Calculations with SevenNet-l3i5 in SevenNet 0.13.0 give the maximum shift of a host atom and defect formation energy of 7 arsenic interstitials, collected in the table below.

<table>
<tr><th>crystal</th><th>crystal structure</th><th>defect</th><th>max. shift of a host atom (Å)</th><th>defect formation energy (eV)</th></tr>
<tr><td>TaSiAs</td><td>P4/nmm</td><td>As interstitial, cell of 25 atoms</td><td>2.22</td><td>4.0</td></tr>
<tr><td>AlAs</td><td>zinc blende</td><td>As interstitial, cell of 33 atoms</td><td>1.24</td><td>3.5</td></tr>
<tr><td>Al3In3AsP5</td><td>P3m1</td><td>As interstitial, cell of 37 atoms</td><td>1.26</td><td>2.1</td></tr>
<tr><td>GaIn3As3P</td><td>Amm2</td><td>As interstitial, cell of 33 atoms</td><td>1.30</td><td>2.0</td></tr>
<tr><td>In2SbAs</td><td>P-4m2</td><td>As interstitial, cell of 33 atoms</td><td>1.30</td><td>1.5</td></tr>
<tr><td>RbZn4As3</td><td>P4/mmm</td><td>As interstitial, cell of 33 atoms</td><td>1.14</td><td>1.2</td></tr>
<tr><td>CdAs2</td><td>I4_122</td><td>As interstitial, cell of 25 atoms</td><td>0.90</td><td>0.8</td></tr>
</table>

Looking at defect formation energy alone, the As interstitial in TaSiAs leads with 4.0 eV, and the As interstitial in CdAs2 trails with 0.8 eV. By and large, the higher the defect formation energy, the larger the maximum shift of a host atom. The As interstitial in AlAs and the As interstitial in In2SbAs go against this tendency. The As interstitial in AlAs has the higher defect formation energy (3.5 eV against 1.5 eV), yet its maximum shift of a host atom is smaller than that of the As interstitial in In2SbAs: 1.24 Å compared with 1.30 Å. All defects here are neutral, and their energies refer to atoms exchanged with the pure elements.